### Table of minimum optical phonon frequency and minimum direct gap for crystals of space group R3m that contain selenium

The table lists the minimum optical phonon frequency and minimum direct gap of 20 crystals of space group R3m that contain selenium, calculated with PBE in VASP 6.6.1.

```
crystal,min. optical phonon at Γ (cm⁻¹),minimum direct gap (eV)
GeSe,97.37,0.49
NaBiSeS,72.92,1.48
NaBiTeSe,68.20,1.31
MgGeSeS,65.32,1.16
NaSbSeS,62.14,1.14
GeSnSe2,56.23,0.32
Zn4SeS3,52.98,1.45
ZnCd3SeS3,52.12,1.00
NaAsSeS,47.16,1.57
Mg4Se3S,42.71,2.57
BaPbSeS,39.84,1.69
Mg5Se2S3,38.92,2.68
Zn4Te3Se,38.69,0.60
MgSe,35.83,2.55
MgHgSe2,33.45,0.22
Zn4CdSeS4,30.50,0.69
Zn5Te3Se2,29.42,0.49
SnPbTeSe,21.38,0.24
ZnPb3Se3S,11.37,1.47
NaPSeS,-101.95,1.17
```

Knowing the minimum optical phonon frequency says little here about the minimum direct gap. In the phonon frequency table, a negative value stands for an imaginary frequency, which indicates that the structure is unstable in this form.